**Table of formation energy, volume per atom and net spin moment per atom, crystals that contain vanadium**

Calculations with PBE+U in VASP 6.6.1 were carried out for 7 crystals that contain vanadium. The table gives the resulting formation energy, volume per atom and net spin moment per atom. The mean atomic mass is not a product of the calculations. It is fixed by the chemical formula. The calculations say nothing about whether all of these crystals can be made. Some of them have not been made and exist only as proposals.

| crystal | formation energy (eV/atom) | mean atomic mass (u) | volume per atom (Å³) | net moment per atom (μB) |
|---|---|---|---|---|
| V2CdN2O10 (Fdd2) | −1.25 | 27 | 10.2 | 0.13 |
| SrVNi3O8 (R-3m) | −1.66 | 34 | 13.2 | 0.23 |
| KV2NiO7 (P2/c) | −2.04 | 28 | 12.6 | 0.09 |
| Sr5LiV4O15 (R-3m) | −2.87 | 36 | 11.9 | 0.04 |
| Na2VOF5 (P3_1) | −2.90 | 23 | 13.4 | 0.00 |
| La2VNiO6 (P2_1/c) | −3.02 | 48 | 12.3 | 0.30 |
| NaV2PbF9 (C2/c) | −3.09 | 39 | 14.1 | 0.31 |

There is a general tendency for the mean atomic mass to be higher in crystals whose net spin moment per atom is larger. Comparing V2CdN2O10 with Sr5LiV4O15 gives a counterexample. The net spin moment per atom is larger for V2CdN2O10 (0.13 μB against 0.04 μB), while the mean atomic mass is lower (27 u against 36 u). The largest net spin moment per atom in the table belongs to NaV2PbF9, at 0.31 μB. The smallest belongs to Na2VOF5, at 0.00 μB.